## Density and lattice parameter a of crystals of the CsCl type

The table below lists the density and lattice parameter a of 11 crystals of the CsCl type, which we calculate with LDA in VASP 6.6.1. The mean atomic mass is not a calculated result. It follows from the formula.

```
crystal,mean atomic mass (u),density (g/cm³),a (Å)
ZnAg,86.6,9.85,3.080
CaMg,32.2,1.87,3.852
NbSi,60.5,6.68,3.110
BeCo,34.0,6.90,2.539
HfN,96.2,15.19,2.760
NaAl,25.0,1.91,3.517
SrCa,63.8,2.52,4.379
AlFe,41.4,6.15,2.817
BaS,84.7,5.29,3.760
TaAl,104.0,10.81,3.173
TaTc,139.0,14.96,3.137
```

The lattice parameter a ranges from 2.539 Å for BeCo to 4.379 Å for SrCa. The table shows a tendency for lattice parameter a to fall where density rises. One departure is seen for TaAl, whose density of 10.81 g/cm³ is higher than the 6.15 g/cm³ of AlFe, while its lattice parameter a of 3.173 Å is larger than the 2.817 Å of AlFe.